### The elastic constant C12, Poisson's ratio and maximum zone-centre phonon frequency without LO shift of crystals of space group I4/mmm

With PBEsol in the unnamed code, the elastic constant C12, Poisson's ratio and maximum zone-centre phonon frequency without LO shift were calculated for 8 crystals of space group I4/mmm. The results are listed in the table.

\begin{tabular}{lrrr}
\hline
crystal & C12 (GPa) & Poisson's ratio & max. phonon at Γ, no LO shift (cm⁻¹) \\
\hline
TaPt2 & 298.37 & 0.378 & 178.23 \\
V7Fe & 205.23 & 0.380 & 309.98 \\
V7Ru & 204.55 & 0.373 & 307.48 \\
Ta8Au & 181.32 & 0.341 & 181.25 \\
Nb7Ru & 179.80 & 0.345 & 246.56 \\
WMo8 & 172.12 & 0.301 & 259.80 \\
W3Si4 & 163.78 & 0.193 & 438.75 \\
Ta8Co & 156.38 & 0.349 & 182.40 \\
\hline
\end{tabular}

Of all entries, the elastic constant C12 of TaPt2 is highest (298.37 GPa). That of Ta8Co is lowest (156.38 GPa). A tendency is seen between elastic constant C12 and Poisson's ratio. Where the elastic constant C12 is higher, the Poisson's ratio is mostly higher too. Against this tendency, the Poisson's ratio of Ta8Au (0.341) is lower than that of Ta8Co (0.349), although Ta8Au has a higher elastic constant C12 (181.32 GPa against 156.38 GPa).